The table below lists the density of states near the Fermi level and work function of 8 films with (001) faces, all calculated with AM05 in SIESTA. We started from structures that had been relaxed with PBE.

| crystal | crystal structure | film | DOS within 0.2 eV of the Fermi level (states/eV per atom) | work function (eV) |
|---|---|---|---|---|
| TiN(001) | rock salt | 4.3 Å | 0.480 | 2.420 |
| SrPtSi(001) | P2_13 | 6.5 Å | 0.418 | 2.888 |
| Al2Cu2Pt(001) | – | 13 Å, Cu at the surface | 0.286 | 3.529 |
| Ti4Si3Sn(001) | – | 10 Å, Sn at the surface | 0.623 | 3.678 |
| WMo(001) | P2_1/m | 15.6 Å | 0.633 | 3.700 |
| TiSi(001) | – | 10 Å, Si at the surface | 0.859 | 3.783 |
| ZrTa2C3(001) | Immm | 4.8 Å | 0.601 | 4.068 |
| ZrSi2(001) | Cmcm | 9.2 Å | 0.380 | 4.091 |

Of all entries, Al2Cu2Pt(001) has the lowest density of states near the Fermi level and TiSi(001) the highest, at 0.286 states/eV per atom and 0.859 states/eV per atom respectively. For these crystals, work function and density of states near the Fermi level vary largely independently of each other. Grouping the rows helps here: the crystals that contain titanium, 3 in all, have a mean density of states near the Fermi level of 0.654 states/eV per atom, and the others have a mean of 0.464 states/eV per atom.